## Volume per atom and density of crystals of space group Pmmm from calculation

For 16 crystals of space group Pmmm, the volume per atom and density listed here were calculated with PET-OMat-S, using UPET. As for the mean atomic mass, it follows from the formula and involves no calculation.

```
crystal      volume per atom (Å³)  density (g/cm³)  mean atomic mass (u)
Ti2NbVO8                     11.1            4.564                    31
Ti2V2Si3Ge                   14.2            5.177                    44
LiLaVAs2                     19.8            5.812                    69
SrCaTaVO6                    12.8            5.913                    46
SiSn3O8                      11.5            6.163                    43
TiAlCoNi                     12.6            6.322                    48
HfTiMo2O8                    11.9            6.356                    46
Ti4Al2BiSb                   18.5            6.474                    72
Al4CoNi2Rh                   12.4            6.502                    48
Ti3TaSi2Ge2                  15.8            6.921                    66
Pb4Te2SeS                    32.2            7.700                   149
ScTaH2                       11.5            8.261                    57
Ni3Pt                        12.1           12.696                    93
TaCoAgRu                     14.6           12.726                   112
VPdPt                        14.6           13.402                   117
Ta2ZnPb                      19.0           13.851                   159
```

As a rule, the mean atomic mass tends to be higher where the density is higher. For HfTiMo2O8, the density of 6.356 g/cm³ exceeds the 5.812 g/cm³ of LiLaVAs2, yet its mean atomic mass is lower, 46 u against 69 u, contrary to the trend. Density is mean atomic mass over volume per atom, so LiLaVAs2, whose atoms occupy 19.8 Å³ against 11.9 Å³, is less dense than HfTiMo2O8 even though its atoms are heavier. A further exception is found for ScTaH2 and Ti4Al2BiSb. ScTaH2 has the higher density (8.261 g/cm³ against 6.474 g/cm³), yet its mean atomic mass of 57 u is lower than the 72 u of Ti4Al2BiSb. The lower density of Ti4Al2BiSb compared with ScTaH2 comes from its larger volume per atom, 18.5 Å³ against 11.5 Å³, which more than offsets its heavier atoms. Among the 6 crystals that contain titanium, the mean density is 5.969 g/cm³, compared with 9.303 g/cm³ for the remaining ones.